Calculated ionisation energy, electron affinity and minimum direct gap of films with (110) faces

For 13 films with (110) faces, the ionisation energy, electron affinity and minimum direct gap were calculated with RPBE using VASP 6.6.1, and the results are given in the table. Prior to these calculations, the structures were relaxed with PBEsol.

| crystal | crystal structure | film | ionisation energy (eV) | electron affinity (eV) | minimum direct gap (eV) |
|---|---|---|---|---|---|
| HfNiSi(110) | half-Heusler | 4.0 Å | 3.730 | 3.503 | 0.247 |
| Pb5Se4S(110) | I4/mmm | 12.1 Å | 4.244 | 3.246 | 0.998 |
| LiAgCl2(110) | P4/mmm | 8.0 Å | 4.743 | 3.234 | 3.300 |
| InAs(110) | zinc blende | 6.4 Å | 4.782 | 4.339 | 0.957 |
| AlSb(110) | zinc blende | 8.7 Å | 4.784 | 4.061 | 1.266 |
| GaAs(110) | zinc blende | 10.1 Å | 4.827 | 4.021 | 1.138 |
| ZrO2(110) | I4_1/amd | 4.2 Å | 5.127 | 2.364 | 2.763 |
| CdTe(110) | – | 14 Å, Te at the surface | 5.153 | 3.750 | 1.404 |
| Cd3Te2S(110) | – | 14 Å, S at the surface | 5.239 | 4.229 | 1.010 |
| Cd3Te2Se(110) | – | 14 Å, Se at the surface | 5.258 | 4.091 | 1.167 |
| ZrHfO4(110) | I4_1/a | 3.6 Å | 5.927 | 2.196 | 3.801 |
| TiSnS4(110) | Imma | 10.0 Å | 6.120 | 5.180 | 0.941 |
| PbCl2(110) | fluorite | 7.3 Å | 6.310 | 3.079 | 3.231 |

An inverse relation between electron affinity and minimum direct gap is seen: the crystals with a larger electron affinity mostly show a smaller minimum direct gap. One deviation is seen for AlSb(110) compared with Pb5Se4S(110): the electron affinity is larger for AlSb(110) (4.061 eV) than for Pb5Se4S(110) (3.246 eV), whereas the minimum direct gap of AlSb(110) (1.266 eV) is larger than that of Pb5Se4S(110) (0.998 eV). For Pb5Se4S(110) and LiAgCl2(110), the electron affinity is almost identical (3.246 eV against 3.234 eV), whereas the minimum direct gap differs clearly (0.998 eV against 3.300 eV).